### Results for films that contain aluminium: band gap, ionisation energy and electron affinity

Calculated values of band gap, ionisation energy and electron affinity for 8 films that contain aluminium are given below. All runs used WC in SIESTA. Geometry: relaxed with PBEsol prior to the calculations recorded here.

```
crystal	crystal structure	film	band gap (eV)	ionisation energy (eV)	electron affinity (eV)
Sc3Al2N5(010)	Immm	6.6 Å	0.837	3.781	2.945
Al3Ga2InAs6(010)	Cm	6.1 Å	0.276	5.185	4.909
AlIn2As3(010)	Imm2	6.3 Å	0.426	4.951	4.524
Al2O3(100)	C2/m	17.2 Å	4.237	6.950	2.714
AlInO3(100)	C2/m	18.9 Å	2.443	6.728	4.285
Al4GaAs2P3(11-20)	R3m	5.9 Å	0.266	5.335	5.069
AlGa4AsP4(11-20)	R3m	7.8 Å	1.127	5.282	4.155
Al4C3(11-20)	R-3m	8.3 Å	0.932	4.720	3.788
```

In most cases, a crystal with a larger electron affinity showed a smaller band gap. AlInO3(100) and Sc3Al2N5(010) were one exception. Although AlInO3(100) had the larger electron affinity (4.285 eV, against 2.945 eV for Sc3Al2N5(010)), its band gap of 2.443 eV was larger than the 0.837 eV of Sc3Al2N5(010).